### Calculated density, volume per atom and band gap for crystals of space group R3m that contain tellurium

For 8 crystals of space group R3m that contain tellurium, the density, volume per atom and band gap were calculated with PBE using the unnamed code, and the results are collected in the table below. Calculations with PBE usually give band gaps that are smaller than the measured values. Volumes calculated with PBE are generally slightly larger than measured values, which leads to densities that are slightly too low.

```
crystal    density (g/cm³)  volume per atom (Å³)  band gap (eV)
Mg5Te3                 3.4                 30.37           0.00
LaTe4                  4.2                 51.27           0.00
Be3Te4                 3.7                 34.85           0.00
MoTe2                  6.8                 28.78           1.07
BaTe                   4.9                 44.45           1.50
Mg2Cd3Te5              4.8                 35.53           1.06
GeSn3Te4               6.0                 32.42           0.22
GeTe                   5.9                 28.16           0.62
```

A similar band gap does not imply a similar density. For MoTe2 and Mg2Cd3Te5 the band gaps are 1.07 eV and 1.06 eV, whereas the densities are 6.8 g/cm³ and 4.8 g/cm³. On the whole, the density is higher where the band gap is larger. The trend does not hold everywhere. Compare BaTe and GeSn3Te4, with a band gap of 1.50 eV and 0.22 eV respectively. Although BaTe has the larger band gap, its density of 4.9 g/cm³ is lower than the 6.0 g/cm³ found for GeSn3Te4.